Calculated values (PBEsol, the unnamed code) of the band gap, ionisation energy and mean nearest-neighbour distance are tabulated for 9 films that contain tellurium.

```
crystal	crystal structure	film	band gap (eV)	ionisation energy (eV)	mean nearest-neighbour distance (Å)
In2GeTe(110)	I-42d	6.8 Å	0.3	4.65	2.702
Sc2Ge2Te4Se(010)	Cm	8.6 Å	0.8	4.78	2.704
Al2CuAgTe4(100)	I-42m	6.1 Å	0.6	5.07	2.525
Hg5Te2Se2S(11-20)	R3m	8.8 Å	0.6	5.14	2.615
GaInTe2(11-20)	R-3m	4.2 Å	0.4	5.20	2.789
MgZn2Cd2Te5(11-20)	R3m	6.7 Å	1.7	5.32	2.662
Zn5Te4Se(11-20)	R3m	4.2 Å	2.4	5.44	2.500
Mg5Zn5Te6S4(110)	–	11 Å, S at the surface	1.5	5.46	2.479
Zn5Te3S2(11-20)	R3m	6.1 Å	1.7	5.48	2.400
```

The band gap and the ionisation energy tend to increase together. An exception is Sc2Ge2Te4Se(010): its band gap is larger than that of GaInTe2(11-20) (0.8 eV against 0.4 eV), yet its ionisation energy is lower (4.78 eV against 5.20 eV). The highest ionisation energy in the table is found for Zn5Te3S2(11-20) (5.48 eV), the lowest for In2GeTe(110) (4.65 eV).